Each row below is one of 9 crystals that contain copper, with its degree of spin polarisation near the Fermi level, formation energy, volume per atom and net spin moment per atom as calculated by the unnamed code using PBE.

| crystal | structure | degree of spin polarisation (%) | formation energy (eV/atom) | volume per atom (Å³) | net moment per atom (μB) |
|---|---|---|---|---|---|
| Ba2CuI2Cl4 | I4/mmm | 10 | -1.64 | 34.97 | 0.051 |
| Mn3Cu3SbP2 | P-6 | 17 | -0.04 | 13.96 | 0.939 |
| CdCu3O4 | P3m1 | 20 | -0.49 | 12.79 | 0.153 |
| AlCoCu2 | R-3m | 41 | 0.05 | 12.51 | 0.414 |
| GaInCuO4 | R3m | 89 | -1.30 | 12.03 | 0.144 |
| Al2CuHgO4 | P-6m2 | 39 | -1.94 | 11.55 | 0.037 |
| CoCu | WC type | 65 | 0.15 | 11.50 | 0.831 |
| CoCu | P2/m | 60 | 0.14 | 11.45 | 0.803 |
| Zn2Cu3O5 | R-3m | 46 | -0.69 | 9.85 | 0.014 |

Of all entries, Zn2Cu3O5 has the smallest volume per atom and Ba2CuI2Cl4 the largest, at 9.85 Å³ and 34.97 Å³ respectively. Crystals with a higher degree of spin polarisation near the Fermi level tend to have a smaller volume per atom, though not in every case. One exception is GaInCuO4. Its degree of spin polarisation near the Fermi level is higher than that of Zn2Cu3O5 (89 % against 46 %), yet its volume per atom is larger (12.03 Å³ against 9.85 Å³).